### Computed density and volume per atom of crystals that contain oxygen

I calculated density and volume per atom for 11 crystals that contain oxygen with PET-OMat-S, using UPET. The results are collected in the table below. The mean atomic mass is not a result of the calculations. It follows directly from the formula.

| crystal | structure | mean atomic mass (u) | density (g/cm³) | volume per atom (Å³) |
|---|---|---|---|---|
| RbClO3 | R3m | 33.8 | 2.79 | 20.13 |
| KBO2 | Fd-3m | 20.5 | 3.27 | 10.41 |
| AlPO4 | Pnma | 20.3 | 3.29 | 10.25 |
| SnSe2O6 | P2_1/c | 41.4 | 3.91 | 17.57 |
| MnO2 | P4_2nm | 29.0 | 4.93 | 9.76 |
| TiGaO3 | R-3 | 33.1 | 5.23 | 10.51 |
| HfTiV2O8 | P1 | 38.0 | 5.70 | 11.08 |
| In2Ge2O7 | Fd-3m | 44.3 | 6.70 | 10.96 |
| Ba2ScTaO6 | P4/mmm | 59.7 | 6.87 | 14.41 |
| CuWO4 | P-1 | 51.9 | 7.29 | 11.82 |
| GaBiO3 | R3c | 65.3 | 8.60 | 12.62 |

The largest volume per atom in the table belongs to RbClO3 (20.13 Å³), the smallest to MnO2 (9.76 Å³). Crystals with a higher mean atomic mass mostly have a larger volume per atom as well. This does not hold for CuWO4 and RbClO3. Although CuWO4 has the higher mean atomic mass (51.9 u against 33.8 u), its volume per atom of 11.82 Å³ is smaller than that of RbClO3, 20.13 Å³.